**Calculated maximum shift of a host atom and defect formation energy of point defects in crystals that contain gallium**

The values in the table are the maximum shift of a host atom and defect formation energy of 15 point defects in crystals that contain gallium, each calculated with SevenNet-0+D3(BJ) in SevenNet.

| crystal | crystal structure | defect | max. shift of a host atom (Å) | defect formation energy (eV) |
|---|---|---|---|---|
| Al3Ga2As5 | R3m | F interstitial, cell of 31 atoms | 0.33 | -2.25 |
| GaInSeS | P3m1 | Se-on-S antisite (site 4 of 4), cell of 48 atoms | 0.07 | 0.17 |
| Ga2In2TeSe3 | R3m | Ga interstitial, cell of 33 atoms | 0.42 | 0.41 |
| AlGaSbAs | R3m | Ga vacancy, cell of 27 atoms | 0.36 | 0.93 |
| AlGa10InAs2P10 | P1 | As interstitial, cell of 25 atoms | 0.99 | 1.35 |
| AlGaO3 | R32 | F interstitial, cell of 41 atoms | 0.20 | 1.49 |
| GaInAs2 | R3m | In vacancy, cell of 27 atoms | 0.48 | 1.63 |
| Ga8Sb2As3P3 | Pm | Ga vacancy (site 6 of 8), cell of 31 atoms | 0.53 | 1.64 |
| GaAs | zinc blende | Ga-on-As antisite, cell of 54 atoms | 0.01 | 1.92 |
| Ga4Se3S | Imm2 | Ga vacancy (site 1 of 4), cell of 31 atoms | 1.26 | 2.00 |
| Ga2NiS4 | – | Ga vacancy, sheet, cell of 27 atoms | 0.44 | 2.09 |
| GaInAsP | R3m | Ga vacancy, cell of 27 atoms | 0.36 | 2.22 |
| Ga8TeSe7 | P3m1 | Se vacancy (site 1 of 7), cell of 47 atoms | 0.24 | 2.38 |
| GaAlP2 | P-4m2 | Ga vacancy, cell of 31 atoms | 0.35 | 2.88 |
| Al2GaP3 | P3m1 | P vacancy (next to 4 Al), cell of 23 atoms | 0.45 | 3.77 |

- The defect formation energy ranged from -2.25 eV for the F interstitial in Al3Ga2As5 to 3.77 eV for the P vacancy in Al2GaP3.
- The defect formation energies did not follow the maximum shifts of a host atom in any evident way.
- The mean defect formation energy was 2.37 eV for the 5 crystals that contain phosphorus and 1.08 eV for the remainder.

All defects were treated as neutral. Their energies assumed that atoms were exchanged with the pure elements.